# Crystals of space group P6_3/mmc: calculated bulk modulus, Young's modulus, Poisson's ratio and volume per atom

Using MACE-MPA-0 in MACE 0.3.16, we calculate the bulk modulus, Young's modulus, Poisson's ratio and volume per atom for each of 10 crystals of space group P6_3/mmc. The table shows the values.

```
crystal	bulk modulus (GPa)	Young's modulus (GPa)	Poisson's ratio	volume per atom (Å³)
CrBeN2	278.5	263.93	0.34	7.276
Ta4Al3C6	269.5	371.81	0.27	11.238
VBeN2	248.6	245.31	0.34	7.581
HfC	208.3	199.83	0.34	14.247
YGaO3	159.9	180.38	0.31	12.778
Zn4AlGaO7	153.6	133.92	0.35	11.406
Zn2In2O5	135.7	119.17	0.35	13.515
BaMnS3	45.9	27.39	0.40	22.066
CaTe	28.4	19.98	0.38	40.162
RbF	24.4	14.28	0.40	27.864
```

- Sorting the rows by bulk modulus shows that the Young's modulus mostly grows along with it, so a higher bulk modulus tends to mean a higher Young's modulus.
- CrBeN2 and Ta4Al3C6 go against this tendency. The bulk modulus of CrBeN2 is higher (278.5 GPa against 269.5 GPa), yet its Young's modulus is lower (263.93 GPa against 371.81 GPa).
- Ta4Al3C6 has the highest Young's modulus in the table, 371.81 GPa, and RbF has the lowest Young's modulus, 14.28 GPa.